Crystals that contain selenium, calculated density, minimum direct gap and volume per atom

The density, minimum direct gap and volume per atom shown here for 12 crystals that contain selenium are calculated values. VASP was used, with rev-vdW-DF2 as the method.

| crystal | structure | density (g/cm³) | minimum direct gap (eV) | volume per atom (Å³) |
|---|---|---|---|---|
| Hf5Se7S3 | P3m1 | 7.12 | 1.145 | 23.97 |
| Ge3PbSe3S | Pm | 5.98 | 0.810 | 24.11 |
| HfPtSe2S2 | P-3m1 | 7.43 | 0.946 | 22.20 |
| W4Se5S3 | P3m1 | 8.66 | 1.018 | 19.59 |
| HfSn4Se10 | P-3m1 | 6.12 | 0.752 | 26.08 |
| Pt2SnSe4S2 | C2 | 7.14 | 0.527 | 22.96 |
| Bi6Te7Se2 | C2/m | 7.58 | 0.306 | 33.66 |
| ZrHf2Se6 | C2/m | 6.82 | 0.400 | 24.94 |
| W3Te4Se2 | P3m1 | 9.18 | 0.468 | 24.51 |
| HfSeS | Cm | 6.82 | 0.530 | 23.48 |
| HfSeS | P2/m | 6.83 | 0.656 | 23.47 |
| Bi4Te5Se | R-3m | 7.64 | 0.184 | 33.75 |

In general, the minimum direct gap is smaller where the volume per atom is larger. An exception is found for Ge3PbSe3S and Pt2SnSe4S2: the volume per atom of Ge3PbSe3S is larger (24.11 Å³ against 22.96 Å³), yet its minimum direct gap is larger (0.810 eV against 0.527 eV). The mean minimum direct gap is 0.319 eV for the 3 crystals that contain tellurium and 0.754 eV for all others.